This table holds the volume per atom and minimum optical phonon frequency of 8 crystals of three elements. The numbers come from r2SCAN+rVV10 calculations run in VASP.

```
crystal     structure  volume per atom (Å³)  min. optical phonon at Γ (cm⁻¹)
HfSiC2          P-4m2                  13.0                            225.9
W3Te5S             Cm                  24.9                             34.2
HgPbS2            R3m                  26.7                             18.4
MoSeS           P-6m2                  19.3                             28.4
WMoS4           P-6m2                  18.1                             28.2
TaFeSb   half-Heusler                  17.2                            184.4
TiNbC2         P4/mmm                  10.8                            264.7
BSbP2           P-3m1                  18.2                            −66.0
```

Crystals with a larger volume per atom tend to have a lower minimum optical phonon frequency. Take W3Te5S and WMoS4. The volume per atom of W3Te5S is larger (24.9 Å³ vs. 18.1 Å³), but its minimum optical phonon frequency is higher (34.2 cm⁻¹ vs. 28.2 cm⁻¹). This goes against the trend. Take the 4 crystals that contain sulfur. On average, their volume per atom is 22.2 Å³. The other crystals average 14.8 Å³. The volume per atom is largest for HgPbS2 (26.7 Å³) and smallest for TiNbC2 (10.8 Å³).

Negative entries in the phonon table are imaginary frequencies. If one appears, the structure is not stable as given.